Minimum direct gap, electron affinity and ionisation energy for films that contain silicon: calculated values

The following table holds calculated values of the minimum direct gap, electron affinity and ionisation energy for 10 films that contain silicon. The calculations were done with optB88-vdW in SIESTA 5.4.2. The calculations were done on structures that had previously been relaxed with PBE.

\begin{tabular}{lrrrrr}
\hline
crystal & crystal structure & film & minimum direct gap (eV) & electron affinity (eV) & ionisation energy (eV) \\
\hline
TiPtSi(110) & half-Heusler & 10.4 Å & 0.163 & 3.89 & 4.1 \\
SiGe5(010) & Imm2 & 12.1 Å, H-capped & 1.003 & 3.88 & 4.6 \\
ZrSiC2(11-20) & P6\_3mc & 8.3 Å & 1.053 & 2.67 & 3.6 \\
ZnSiN2(11-20) & R3m & 9.2 Å & 1.239 & 4.37 & 5.6 \\
Si5Ge(11-20) & P3m1 & 7.8 Å, H-capped & 1.326 & 3.60 & 4.9 \\
SiC(110) & zinc blende & 7.7 Å, H-capped & 2.364 & 3.12 & 5.4 \\
MgSiN2(010) & Pna2\_1 & 13.0 Å & 3.277 & 2.52 & 5.6 \\
SiO2(110) & I-4 & 6.3 Å & 3.499 & 4.83 & 8.3 \\
Si2CN4(100) & Aea2 & 13.8 Å & 3.719 & 3.06 & 6.7 \\
SiGeO4(110) & C222\_1 & 10.2 Å & 3.961 & 4.67 & 8.6 \\
\hline
\end{tabular}

The ionisation energy and the minimum direct gap broadly rise together: the crystals with a higher ionisation energy mostly have a larger minimum direct gap. This does not hold for ZnSiN2(11-20) and SiC(110). The ionisation energy of ZnSiN2(11-20) is higher (5.6 eV against 5.4 eV), but its minimum direct gap is smaller, at 1.239 eV against 2.364 eV. Of all crystals listed, SiGeO4(110) has the highest ionisation energy, at 8.6 eV, and ZrSiC2(11-20) the lowest, at 3.6 eV.